Calculations with MACE-MPA-0 in MACE 0.3.16 give the mean nearest-neighbour distance, formation energy and density of the 12 crystals that contain nitrogen listed in the table below. One column stands apart: the mean atomic mass is fixed by the formula and is not a result of the calculations.

| crystal | structure | mean nearest-neighbour distance (Å) | mean atomic mass (u) | formation energy (eV/atom) | density (g/cm³) |
|---|---|---|---|---|---|
| Zr2Hf3CN4 | R3m | 2.2698 | 79 | −1.6522 | 10.9 |
| AlIn5PN5 | P3m1 | 2.1461 | 59 | −0.1148 | 5.9 |
| Y2InN3 | Pmmm | 2.4127 | 56 | −1.0548 | 6.5 |
| Al2Ga4Sb2PN3 | Pm | 2.1025 | 54 | −0.2749 | 4.6 |
| YScIn2N4 | P2/m | 2.3278 | 52 | −0.7555 | 6.7 |
| AlGa3SbPN2 | Pm | 2.0939 | 52 | −0.2400 | 4.8 |
| Ti2SnCN2 | P3m1 | 2.1876 | 42 | −0.5921 | 6.4 |
| B4Sb2PN | R3m | 1.9444 | 41 | 0.4238 | 5.1 |
| Mg2GeSnN4 | Pc | 1.9900 | 37 | −0.5058 | 4.6 |
| YAl2GaN4 | Pmmm | 2.1195 | 34 | −0.8413 | 5.3 |
| Ti3NO2 | P-3m1 | 2.1163 | 32 | −2.3133 | 5.4 |
| Sc2AlGaN4 | P3m1 | 1.9858 | 30 | −1.2790 | 3.9 |

The density spans a range from 3.9 g/cm³ for Sc2AlGaN4 up to 10.9 g/cm³ for Zr2Hf3CN4. Crystals with a higher density tend to have a larger mean nearest-neighbour distance as well, though the rule is not without exceptions. B4Sb2PN is an exception: its density is higher than that of Al2Ga4Sb2PN3 (5.1 g/cm³ against 4.6 g/cm³), yet its mean nearest-neighbour distance is smaller, 1.9444 Å against 2.1025 Å. It is useful to split the table. The 4 crystals that contain gallium average 4.6 g/cm³ in density, while the others average 6.4 g/cm³.